# Crystals of space group R-3m, calculated minimum direct gaps

The minimum direct gaps given here for 17 crystals of space group R-3m were calculated, with PBEsol as the method and CP2K 2026.2 as the code. The crystal structures were relaxed beforehand with r2SCAN, a different method from the one used for these values. The mean atomic mass is not a result of the calculations. It follows directly from the formula.

<table>
<tr><th>crystal</th><th>minimum direct gap (eV)</th><th>mean atomic mass (u)</th></tr>
<tr><td>CsPt2S3</td><td>1.3</td><td>103</td></tr>
<tr><td>MgPb3S4</td><td>0.5</td><td>97</td></tr>
<tr><td>RbPt2S3</td><td>1.2</td><td>95</td></tr>
<tr><td>Cs2O</td><td>1.5</td><td>94</td></tr>
<tr><td>NaPt2S3</td><td>1.0</td><td>85</td></tr>
<tr><td>Cs2LiInCl6</td><td>3.1</td><td>60</td></tr>
<tr><td>Y4Zr3HfO14</td><td>2.9</td><td>47</td></tr>
<tr><td>Y4HfGe3O14</td><td>3.7</td><td>44</td></tr>
<tr><td>Sr3Nb2O8</td><td>4.2</td><td>44</td></tr>
<tr><td>Y4HfTi3O14</td><td>3.0</td><td>41</td></tr>
<tr><td>NaRhO2</td><td>1.3</td><td>39</td></tr>
<tr><td>Y4HfSi3O14</td><td>4.4</td><td>38</td></tr>
<tr><td>ZrSiO4</td><td>1.5</td><td>31</td></tr>
<tr><td>Sc3Zn2AlO8</td><td>3.1</td><td>30</td></tr>
<tr><td>BaMgC2O6</td><td>4.2</td><td>28</td></tr>
<tr><td>Mg2Sc3AlO8</td><td>4.2</td><td>24</td></tr>
<tr><td>K2MgC2O6</td><td>4.0</td><td>20</td></tr>
</table>

The largest minimum direct gap belongs to Y4HfSi3O14, at 4.4 eV. The smallest belongs to MgPb3S4, at 0.5 eV. In most cases, the crystal with the larger minimum direct gap has the lower mean atomic mass. Compare Cs2LiInCl6 and NaRhO2: Cs2LiInCl6 has a larger minimum direct gap, 3.1 eV against 1.3 eV, and still its mean atomic mass of 60 u is higher than the 39 u of NaRhO2. The 4 crystals that contain sulfur have a mean minimum direct gap of 1.0 eV, the others one of 3.2 eV.